This table contains 12 crystals of space group P-6m2 together with their volume per atom, elastic constant C12 and density. None of the values were taken from elsewhere, since I calculated all of them with MACE-MPA-0 in MACE 0.3.16.

<table>
<tr><th>crystal</th><th>volume per atom (Å³)</th><th>C12 (GPa)</th><th>density (g/cm³)</th></tr>
<tr><td>WMo3N4</td><td>9.929</td><td>308.3</td><td>11.032</td></tr>
<tr><td>Nb5CN4</td><td>11.075</td><td>264.1</td><td>7.985</td></tr>
<tr><td>CoIrRu2</td><td>13.406</td><td>213.9</td><td>14.036</td></tr>
<tr><td>Sc2CdPbO6</td><td>14.084</td><td>189.2</td><td>5.960</td></tr>
<tr><td>Ti6CoCu</td><td>15.169</td><td>235.6</td><td>5.606</td></tr>
<tr><td>Pt4SiGe</td><td>15.295</td><td>316.6</td><td>15.942</td></tr>
<tr><td>LaNi4Au</td><td>16.023</td><td>92.0</td><td>9.857</td></tr>
<tr><td>Ti12Zn2TlSn</td><td>17.273</td><td>126.9</td><td>6.178</td></tr>
<tr><td>LaYBe3As4</td><td>23.383</td><td>38.4</td><td>4.376</td></tr>
<tr><td>ScAl2Sb3</td><td>24.154</td><td>35.0</td><td>5.319</td></tr>
<tr><td>AlSb2P3</td><td>25.554</td><td>65.4</td><td>3.936</td></tr>
<tr><td>In2Se2S</td><td>27.102</td><td>65.4</td><td>5.142</td></tr>
</table>

As far as I can see, the elastic constant C12 tends to be lower where the volume per atom is larger, with some exceptions. An example that breaks the pattern is Pt4SiGe compared with CoIrRu2. Its volume per atom (15.295 Å³) is larger than that of CoIrRu2 (13.406 Å³), and still its elastic constant C12 (316.6 GPa) is higher than the 213.9 GPa of CoIrRu2. Of all the crystals in the table, Pt4SiGe has the highest elastic constant C12 (316.6 GPa) and ScAl2Sb3 the lowest (35.0 GPa).